The table lists the density and lattice parameter a of 8 crystals with the fcc structure, calculated with r2SCAN in the unnamed plane-wave code.

```
crystal	density (g/cm³)	a (Å)
Ni	9.25	3.48
Pt	21.18	3.94
Ti	4.58	4.11
Yb	8.17	5.20
Ce	9.17	4.66
Ca	1.54	5.57
K	0.84	6.75
Tc	11.28	3.85
```

There is a tendency for the lattice parameter a to be smaller in crystals whose density is higher. One exception is Pt. Its density is higher than that of Ni (21.18 g/cm³ against 9.25 g/cm³), but its lattice parameter a, 3.94 Å, is larger than that of Ni, 3.48 Å.